# Table of refractive index at 193 nm, refractive index at 589 nm, extinction coefficient at 193 nm and onset of strong absorption for crystals of four elements

The values below are calculated, not measured. They give the refractive index at 193 nm, refractive index at 589 nm, extinction coefficient at 193 nm and onset of strong absorption of 19 crystals of four elements, from r2SCAN (shifted to the HSE06 gap) runs in VASP 6.6.1.

```
crystal              refractive index at 193 nm  refractive index at 589 nm  extinction coefficient at 193 nm  onset of absorption above 10 per μm (eV)
ScTaSn2O6 (Fm-3m)                          2.40                        2.70                              2.21                                     3.320
Zn3Cd2TeS4 (R3m)                           2.58                        2.55                              1.86                                     3.345
Ta2PbBi2O9 (I4/mmm)                        2.94                        2.42                              1.80                                     4.738
CdCu2GeSe4 (I-42m)                         2.14                        3.48                              1.71                                     1.877
Ba2TaAsO6 (Fm-3m)                          2.77                        2.39                              1.61                                     3.798
CaAg2SiS4 (I222)                           2.35                        2.56                              1.60                                     3.400
Sc2In2P3F3 (C2)                            1.42                        3.45                              1.59                                     2.191
Ca6SiSnO2 (P4/mmm)                         1.14                        2.96                              1.51                                     0.665
ZnCdC2N4 (P-3m1)                           2.09                        2.09                              1.41                                     5.205
Sc2In2N3F3 (C2)                            1.99                        2.27                              1.32                                     3.682
Li2GaInS4 (I-42m)                          2.57                        2.25                              1.10                                     4.273
TaNbIn2O8 (P2)                             2.81                        2.11                              1.04                                     5.406
Sc2TaNbO8 (P2)                             2.99                        2.16                              0.98                                     5.593
BaHfSb2O8 (P-3m1)                          2.02                        1.79                              0.68                                     5.244
Ca2ZrTiO6 (P4/mmm)                         2.00                        2.12                              0.68                                     4.723
Y2TaNbO8 (P2)                              2.91                        2.09                              0.65                                     5.872
BaSrSb2O6 (Cm)                             2.06                        2.58                              0.49                                     2.684
BaSrAs2O6 (Cm)                             2.07                        2.17                              0.46                                     3.111
BaHfP2O8 (P-3m1)                           1.95                        1.66                              0.03                                     7.067
```

Of all crystals here, BaHfP2O8 has the highest onset of strong absorption. Its value is 7.067 eV. The lowest onset of strong absorption belongs to Ca6SiSnO2, with 0.665 eV. In most cases, a crystal with a higher onset of strong absorption has a lower refractive index at 589 nm. This is a tendency, not a law. BaSrAs2O6 and Ta2PbBi2O9 are a counterexample. With 4.738 eV against 3.111 eV, Ta2PbBi2O9 has the higher onset of strong absorption. But its refractive index at 589 nm is higher: 2.42, against 2.17 for BaSrAs2O6.

Some of these crystals exist only on paper. Calculations like these do not show which ones can be made.